Calculated mean nearest-neighbour distance, density of states near the Fermi level and interlayer binding energy for sheets that contain niobium

Calculated values of mean nearest-neighbour distance, density of states near the Fermi level and interlayer binding energy are given for 7 sheets that contain niobium. The calculations used PBE+D3(BJ) in VASP.

| crystal | form | mean nearest-neighbour distance (Å) | DOS within 0.2 eV of the Fermi level (states/eV per atom) | binding energy of the two layers (J/m²) |
|---|---|---|---|---|
| NbSO | turned 180°, O over Nb | 2.2172 | 1.18 | 0.46 |
| NbTeSe | parallel, Se over Te | 2.6616 | 1.04 | 0.40 |
| NbIN | parallel, I over I | 2.3510 | 0.57 | 0.39 |
| NbSe2 | parallel, Se over Se | 2.5961 | 0.89 | 0.39 |
| NbSeS | parallel, Se over a hollow | 2.5091 | 0.89 | 0.56 |
| NbS2 | parallel, S over a deeper S | 2.4687 | 0.58 | 0.56 |
| NbBrN | turned 180°, Br over Br | 2.2780 | 1.26 | 0.48 |

No clear link between the interlayer binding energy and the mean nearest-neighbour distance appears in these data. Crystals that contain sulfur (3 in the table) average 0.53 J/m² in interlayer binding energy, and the rest 0.42 J/m².